Below are minimum direct gaps of 10 crystals that contain silicon, calculated with r2SCANh using VASP 6.6.1. Relaxation was done separately, with r2SCAN. Only the mean atomic mass is not a calculated value. It follows from the formula.

```
crystal      structure  minimum direct gap (eV)  mean atomic mass (u)
Ag2SiTe3        Cmc2_1                     1.39                104.44
Ca6SiSnO2       P4/mmm                     0.56                 41.93
HfTiSi2O8         Pmmm                     2.86                 34.21
BaTiSi3O9        P-6c2                     4.69                 29.53
SiGe5            P-3m1                     0.71                 65.21
MgSiAsP     I2_12_12_1                     2.02                 39.57
SiGe             P-6m2                     1.28                 50.36
CrSi2           P6_222                     1.43                 36.06
Si3N4           P6_3/m                     6.00                 20.04
SiGe       zinc blende                     2.66                 50.36
```

The largest minimum direct gap belongs to Si3N4 (6.00 eV) and the smallest to Ca6SiSnO2 (0.56 eV). Where the mean atomic mass is higher, the minimum direct gap is mostly smaller. Compare Ag2SiTe3 and Ca6SiSnO2: the mean atomic mass of Ag2SiTe3 is higher (104.44 u against 41.93 u), while its minimum direct gap is larger (1.39 eV against 0.56 eV).